### Computed work function, surface energy and density of states near the Fermi level for films with (100) faces

I calculated the work function, surface energy and density of states near the Fermi level of 13 films with (100) faces with PBEsol in the unnamed plane-wave code, and the table below lists the results.

\begin{tabular}{lrrrrr}
\hline
crystal & crystal structure & film & work function (eV) & surface energy (J/m²) & DOS within 0.2 eV of the Fermi level (states/eV per atom) \\
\hline
W2MoSi4Ge2(100) & Fmm2 & 6.9 Å & 4.39 & 2.3 & 0.662 \\
ScVSn2(100) & Pmn2\_1 & 4.2 Å & 4.32 & 1.0 & 0.967 \\
WMoSi4(100) & C2/m & 15.6 Å & 4.50 & 2.7 & 0.305 \\
Pt2SiGe(100) & Pmn2\_1 & 3.6 Å & 4.87 & 1.1 & 0.502 \\
Ta2Mo2CN(100) & I-4m2 & 8.7 Å & 4.08 & 2.4 & 0.734 \\
NiCu5(100) & C2/m & 18.4 Å & 4.97 & 1.7 & 0.477 \\
W5Mo2(100) & Fmmm & 4.7 Å & 4.27 & 4.1 & 0.945 \\
HfPtGe2(100) & Pmn2\_1 & 7.6 Å & 4.43 & 1.6 & 0.558 \\
ZrCoBC(100) & P4/nmm & 8.4 Å & 4.36 & 3.1 & 0.526 \\
YMnSi(100) & P4/nmm & 9.7 Å & 3.55 & 1.8 & 0.840 \\
Al4Co3Ni2Ru3(100) & P2/m & 6.1 Å & 4.88 & 2.4 & 1.150 \\
RuB2(100) & Pmmn & 5.7 Å & 5.17 & 2.9 & 0.357 \\
ScZnPd(100) & Cmcm & 6.4 Å & 4.00 & 1.6 & 0.784 \\
\hline
\end{tabular}

There is no clear trend linking the surface energy to the density of states near the Fermi level across these rows. The surface energy runs from 1.0 J/m² for ScVSn2(100) up to 4.1 J/m² for W5Mo2(100). I split the table: the 3 crystals that contain tungsten average 3.0 J/m² in surface energy, the remaining ones 2.0 J/m².